# Computed Young's modulus, volume per atom and bulk modulus of selected crystals that contain indium

For 16 crystals that contain indium, the Young's modulus, volume per atom and bulk modulus were calculated with GFN1-xTB using tblite 0.8.0, and the results are collected in the table below. The mean atomic mass needs no calculation, since it follows from the formula alone.

| crystal | mean atomic mass (u) | Young's modulus (GPa) | volume per atom (Å³) | bulk modulus (GPa) |
|---|---|---|---|---|
| In3AsP2 (C222) | 80 | 56.74 | 27.0 | 62.43 |
| In5P4N (R3m) | 71 | 64.39 | 24.8 | 65.80 |
| Ga4InAs5 (Imm2) | 77 | 70.56 | 24.2 | 59.09 |
| Ga2In3As2P3 (Imm2) | 73 | 71.81 | 24.8 | 65.22 |
| Ga3InSbP3 (R3m) | 67 | 75.15 | 24.4 | 69.26 |
| Al3GaIn6P10 (C2) | 57 | 76.70 | 24.4 | 70.50 |
| Ga2In3P5 (I-4m2) | 64 | 81.49 | 24.5 | 71.75 |
| Ga6In2SbAsP6 (P1) | 64 | 82.67 | 23.8 | 69.46 |
| Ga2InAsP2 (Cc) | 65 | 83.86 | 23.6 | 68.15 |
| AlGaInP3 (Pc) | 51 | 85.39 | 23.1 | 71.06 |
| Al2Ga3In3P8 (C2) | 53 | 87.65 | 23.3 | 71.28 |
| AlGaInP3 (Cm) | 51 | 88.06 | 23.1 | 71.66 |
| Al4GaInP6 (Cm) | 40 | 88.12 | 22.3 | 70.20 |
| Al8GaInP10 (Cm) | 36 | 89.74 | 22.0 | 69.45 |
| Ga3In2P5 (C2) | 59 | 90.49 | 23.6 | 72.22 |
| Al2Ga3InP6 (Cm) | 47 | 92.89 | 22.6 | 70.77 |

- Of the crystals in the table, In3AsP2 has the largest volume per atom (27.0 Å³) and Al8GaInP10 the smallest volume per atom (22.0 Å³).
- The volume per atom and the mean atomic mass broadly move together. A crystal with a larger volume per atom will usually have a higher mean atomic mass, though not always.
- Al3GaIn6P10 and Ga2InAsP2 go against this tendency. The volume per atom is larger for Al3GaIn6P10 (24.4 Å³) than for Ga2InAsP2 (23.6 Å³), whereas the mean atomic mass of Al3GaIn6P10, 57 u, is lower than that of Ga2InAsP2, 65 u.
- Ga2In3P5 likewise does not follow the trend when set against Ga4InAs5. Its volume per atom is larger (24.5 Å³ versus 24.2 Å³), whereas its mean atomic mass is lower (64 u versus 77 u).
- The mean volume per atom is 23.0 Å³ among the 7 crystals that contain aluminium and 24.5 Å³ among the remainder.